**Computed refractive index and band gap for crystals that contain oxygen**

For this sheet I ran PBE calculations in VASP on 6 crystals that contain oxygen. The table gives the resulting refractive index and band gap. I did not calculate the mean atomic mass. It is fixed by the chemical formula alone.

| crystal | structure | long-wavelength refractive index | mean atomic mass (u) | band gap (eV) |
|---|---|---|---|---|
| MgBeO2 | Cm | 1.76 | 16.3 | 4.321 |
| TiSiO4 | P-6m2 | 1.61 | 23.3 | 3.809 |
| ZrGeO4 | P2_1 | 2.28 | 38.0 | 2.963 |
| YCuO2 | P6_3/mmc | 2.21 | 46.1 | 2.644 |
| Hf2SiSnO8 | Pmmm | 2.13 | 52.6 | 1.843 |
| LaGa2BiO6 | R3 | 2.38 | 58.3 | 2.952 |

Crystals with a higher mean atomic mass mostly have a smaller band gap. I note an exception in LaGa2BiO6 and YCuO2: LaGa2BiO6 has the higher mean atomic mass (58.3 u, against 46.1 u for YCuO2), while its band gap of 2.952 eV is larger than the 2.644 eV of YCuO2. I find the largest band gap for MgBeO2 (4.321 eV) and the smallest for Hf2SiSnO8 (1.843 eV).